## Results for crystals of space group R3m: formation energy and volume per atom

Calculations with PBEsol in VASP yield the formation energy and volume per atom of the 13 crystals of space group R3m in the table. No calculation is needed for the mean atomic mass, which follows from the formula.

| crystal | formation energy (eV/atom) | volume per atom (Å³) | mean atomic mass (u) |
|---|---|---|---|
| HfTiAl4C5 | -0.3805 | 11.27 | 36 |
| MoSiC2 | 0.2803 | 11.48 | 37 |
| Zr2HfTiO8 | -3.3813 | 10.35 | 45 |
| FeCo3Ni | 0.0289 | 10.52 | 58 |
| Al2NiCu4Ag | -0.1680 | 12.53 | 59 |
| KTiSe2 | -1.1971 | 23.10 | 61 |
| MnZn4Se5 | -0.5706 | 22.85 | 71 |
| Li4NiHg2Sn | -0.3634 | 16.08 | 76 |
| Al3GaSb4 | -0.1107 | 29.15 | 80 |
| Zn6CdTe4Se3 | -0.4684 | 26.33 | 89 |
| Zn4PbTe5 | -0.3147 | 30.80 | 111 |
| Cd4PbTe4Se | -0.3355 | 35.02 | 125 |
| MnHgTe2 | -0.0132 | 32.21 | 128 |

The formation energy does not follow the volume per atom in any clear way here. Zr2HfTiO8 and FeCo3Ni have nearly the same volume per atom, 10.35 Å³ and 10.52 Å³, but clearly different values of formation energy, -3.3813 eV/atom and 0.0289 eV/atom. The 3 crystals that contain titanium have a mean formation energy of -1.6530 eV/atom, the others one of -0.2035 eV/atom.